### Crystals that contain gallium and their calculated volume per atom and band gap

For 10 crystals that contain gallium, the volume per atom and band gap were calculated with r2SCAN, using VASP 6.6.1, and are collected in the table that follows. The column of mean atomic masses is derived from the formulas and not from the calculations.

| crystal | structure | volume per atom (Å³) | mean atomic mass (u) | band gap (eV) |
|---|---|---|---|---|
| Al2GaN3 | P-4m2 | 10.7 | 27.62 | 3.53 |
| GaP | I-4m2 | 20.2 | 50.35 | 1.61 |
| Ga3AsP2 | P3m1 | 21.1 | 57.67 | 1.62 |
| GaAlAs2 | P-4m2 | 22.7 | 61.64 | 1.46 |
| Ga3BAs4 | P-43m | 20.3 | 64.96 | 0.80 |
| Ga3As | P6_3/mmc | 18.6 | 71.02 | 0.00 |
| GaGe2 | P6/mmm | 21.6 | 71.66 | 0.00 |
| Ga3Se | I4/mmm | 20.3 | 72.03 | 0.00 |
| Ga2SbP | P3m1 | 24.4 | 73.05 | 0.00 |
| Ga4Sb3P | P3m1 | 26.6 | 84.39 | 0.00 |

On the whole, crystals with a larger volume per atom also have a higher mean atomic mass. One exception is GaAlAs2. Its volume per atom of 22.7 Å³ exceeds the 20.3 Å³ of Ga3Se, while its mean atomic mass, at 61.64 u, is lower than that of Ga3Se, at 72.03 u. The largest volume per atom in the table belongs to Ga4Sb3P (26.6 Å³), the smallest to Al2GaN3 (10.7 Å³). The 4 crystals that contain phosphorus have a mean volume per atom of 23.1 Å³, the others one of 19.0 Å³.